**Crystals of space group P4/mmm: Young's modulus and formation energy**

Calculated Young's modulus and formation energy are tabulated for 9 crystals of space group P4/mmm. Calculations were done with PET-OMat-S in UPET.

```
crystal     Young's modulus (GPa)  formation energy (eV/atom)
Al5Co4Ru                      263                       -0.61
TiCu2Au                        97                       -0.11
MnCrCoRh                      212                        0.03
WMo3                          315                       -0.01
Ta4Co4NiRu                    161                       -0.15
Li3Sb                          48                       -0.46
TiNbCo2                       167                       -0.26
AgMo3                         147                        0.43
TiTa2Ru3                      196                       -0.45
```

In this table, the Young's modulus does not follow the formation energy in any clear way.